## Maximum atomic spin moment and gap between filled and empty levels of point defects in crystals that contain gallium

Calculated with LDA in CP2K, the maximum atomic spin moment and gap between filled and empty levels of 6 point defects in crystals that contain gallium are listed here. Before these calculations, all structures had been relaxed with PBE.

```json
[
  {"crystal": "GaAlN2", "crystal structure": "P3m1", "defect": "Al vacancy, cell of 35 atoms", "max. spin moment of an atom (μB)": 0.7, "gap between filled and empty levels (eV)": 0.196},
  {"crystal": "GaS", "crystal structure": "–", "defect": "S-on-Ga antisite, sheet, cell of 36 atoms", "max. spin moment of an atom (μB)": 0.5, "gap between filled and empty levels (eV)": 0.143},
  {"crystal": "Al2GaP3", "crystal structure": "Cm", "defect": "Al vacancy (site 4 of 4), cell of 23 atoms", "max. spin moment of an atom (μB)": 0.5, "gap between filled and empty levels (eV)": 0.044},
  {"crystal": "AlGaInN3", "crystal structure": "Cm", "defect": "Pb-doped, cell of 36 atoms", "max. spin moment of an atom (μB)": 0.2, "gap between filled and empty levels (eV)": 0.000},
  {"crystal": "AlGaO3", "crystal structure": "R-3", "defect": "7.14% Zn", "max. spin moment of an atom (μB)": 0.1, "gap between filled and empty levels (eV)": 0.000},
  {"crystal": "Ga5In2As7", "crystal structure": "Cm", "defect": "As-on-Ga antisite (site 3 of 5), cell of 28 atoms", "max. spin moment of an atom (μB)": 0.0, "gap between filled and empty levels (eV)": 0.000}
]
```

Crystals with a larger maximum atomic spin moment mostly have a larger gap between filled and empty levels as well.